# Calculated shear modulus, bulk modulus, minimum direct gap and maximum zone-centre phonon frequency without LO shift of crystals that contain aluminium

The table lists the shear modulus, bulk modulus, minimum direct gap and maximum zone-centre phonon frequency without LO shift of 7 crystals that contain aluminium, calculated with N12 in VASP.

```json
[
  {"crystal": "AlAgSiS4 (I-4)", "shear modulus (GPa)": 20.5, "bulk modulus (GPa)": 42.33, "minimum direct gap (eV)": 3.421, "max. phonon at Γ, no LO shift (cm⁻¹)": 531.9},
  {"crystal": "LiAlCd2Se4 (I-42m)", "shear modulus (GPa)": 17.6, "bulk modulus (GPa)": 43.09, "minimum direct gap (eV)": 1.722, "max. phonon at Γ, no LO shift (cm⁻¹)": 353.6},
  {"crystal": "AlCd2AgSe4 (I-42m)", "shear modulus (GPa)": 17.9, "bulk modulus (GPa)": 51.88, "minimum direct gap (eV)": 0.885, "max. phonon at Γ, no LO shift (cm⁻¹)": 343.4},
  {"crystal": "AlCd2AuSe4 (I-42m)", "shear modulus (GPa)": 16.8, "bulk modulus (GPa)": 55.57, "minimum direct gap (eV)": 0.312, "max. phonon at Γ, no LO shift (cm⁻¹)": 338.9},
  {"crystal": "Al3BiAs2 (Imm2)", "shear modulus (GPa)": 35.3, "bulk modulus (GPa)": 61.72, "minimum direct gap (eV)": 0.621, "max. phonon at Γ, no LO shift (cm⁻¹)": 354.7},
  {"crystal": "Al3SbAs2 (Imm2)", "shear modulus (GPa)": 38.4, "bulk modulus (GPa)": 67.18, "minimum direct gap (eV)": 1.102, "max. phonon at Γ, no LO shift (cm⁻¹)": 357.3},
  {"crystal": "Al3As2P (Imm2)", "shear modulus (GPa)": 45.4, "bulk modulus (GPa)": 81.13, "minimum direct gap (eV)": 1.631, "max. phonon at Γ, no LO shift (cm⁻¹)": 429.0}
]
```

The minimum direct gap mostly follows the maximum zone-centre phonon frequency without LO shift. A crystal whose maximum zone-centre phonon frequency without LO shift is higher usually also has a larger minimum direct gap. The tendency does not hold for Al3SbAs2 and LiAlCd2Se4. With a maximum zone-centre phonon frequency without LO shift of 357.3 cm⁻¹ against 353.6 cm⁻¹, Al3SbAs2 still has a minimum direct gap of 1.102 eV, which is smaller than the 1.722 eV of LiAlCd2Se4. Of all entries, AlAgSiS4 reaches the largest minimum direct gap with 3.421 eV, while AlCd2AuSe4 stays at 0.312 eV, the smallest value listed.